The following table summarises the volume per atom and formation energy obtained so far for 6 crystals that contain indium. Every value comes from a calculation with LDA, run in Quantum ESPRESSO.

\begin{tabular}{lrrr}
\hline
crystal & structure & volume per atom (Å³) & formation energy (eV/atom) \\
\hline
Sc3In2N5 & Immm & 11.42 & -1.360 \\
InCuO & Cmme & 16.05 & -0.573 \\
InAuO & Cmme & 18.72 & -0.368 \\
In2Pt8Se & P4/mmm & 15.92 & -0.257 \\
InAuPd2 & P-3m1 & 16.19 & -0.217 \\
In3Ag2Au & Amm2 & 19.22 & -0.033 \\
\hline
\end{tabular}

The volume per atom ranges from 11.42 Å³ for Sc3In2N5 up to 19.22 Å³ for In3Ag2Au. The table suggests that a larger volume per atom goes, more often than not, with a higher formation energy. This tendency does not hold everywhere. InCuO has a larger volume per atom than In2Pt8Se (16.05 Å³ against 15.92 Å³), yet its formation energy of -0.573 eV/atom is lower than the -0.257 eV/atom of In2Pt8Se. Taking the mean volume per atom separately, we obtain 18.04 Å³ for the 3 crystals that contain gold and 14.46 Å³ for all others.